Orbital moment of the most magnetic element, Debye temperature, density and magnetocrystalline anisotropy energy of crystals that contain iron from calculation

In what follows, 6 crystals that contain iron are compared by their orbital moment of the most magnetic element, Debye temperature, density and magnetocrystalline anisotropy energy, all calculated with PBEsol in VASP.

| crystal | orbital moment of the most magnetic element (μB) | elastic Debye temperature (K) | density (g/cm³) | magnetic anisotropy, positive for an easy axis (meV/atom) |
|---|---|---|---|---|
| FeNi3 (Cu3Au type) | 0.06 | 519 | 9.087 | −0.01 |
| TaFe3 (Cu3Au type) | 0.05 | 392 | 12.131 | 0.00 |
| FeNiPd2 (P4/mmm) | 0.07 | 409 | 10.505 | −0.04 |
| FeNi (P4/mmm) | 0.05 | 512 | 8.844 | 0.04 |
| FeCo (CsCl type) | 0.05 | 505 | 8.692 | 0.00 |
| FePt (P4/mmm) | 0.06 | 373 | 15.646 | 1.47 |

With 519 K, FeNi3 has the highest Debye temperature in the table, and FePt has the lowest, at 373 K. Where the density is higher, the Debye temperature is usually lower.

Against this tendency, FeNi3 has a higher density than FeCo (9.087 g/cm³ against 8.692 g/cm³) but a higher Debye temperature (519 K against 505 K). The 3 crystals that contain nickel have a mean Debye temperature of 480 K, the others one of 423 K.